**Crystals that contain nickel: density and volume per atom**

We calculate the density and volume per atom of 9 crystals that contain nickel with PBE, using VASP, and collect the results below. PBE tends to give slightly larger volumes than measured, and therefore slightly lower densities. Whether all of these crystals can be made lies outside what these calculations show, and some of them exist only on paper.

```
crystal      structure  density (g/cm³)  volume per atom (Å³)
CsNiI3        P6_3/mmc              4.8                39.646
Cs2NiPd2Se4       Fmmm              5.2                30.392
Rb3KNiHgO4        Amm2              4.3                24.001
AlNi2Sb           P4mm              7.4                15.010
NiRuSiGe            Pm              7.9                13.752
NiCuMo            P3m1              9.2                13.177
Fe3NiPdPt         Pmm2             11.1                13.116
Ni3Pt3Si2         Pmmm             13.1                12.924
MnFe2Co4Ni5       Pmm2              8.6                11.163
```

At 13.1 g/cm³, the density of Ni3Pt3Si2 is the highest in the set. Rb3KNiHgO4 has the lowest, 4.3 g/cm³. A larger volume per atom usually goes with a lower density in this set. Fe3NiPdPt and MnFe2Co4Ni5 go the other way. Fe3NiPdPt has the larger volume per atom, 13.116 Å³ against 11.163 Å³, and still its density is higher, 11.1 g/cm³ against 8.6 g/cm³. The atoms of Fe3NiPdPt take up more room than those of MnFe2Co4Ni5, yet Fe3NiPdPt has the higher density. Its mean atomic mass of 88.0 u against 58.0 u for MnFe2Co4Ni5 explains this, because density is mean atomic mass over volume per atom. NiCuMo and Ni3Pt3Si2 share almost the same volume per atom (13.177 Å³, 12.924 Å³) and still differ clearly in density (9.2 g/cm³, 13.1 g/cm³).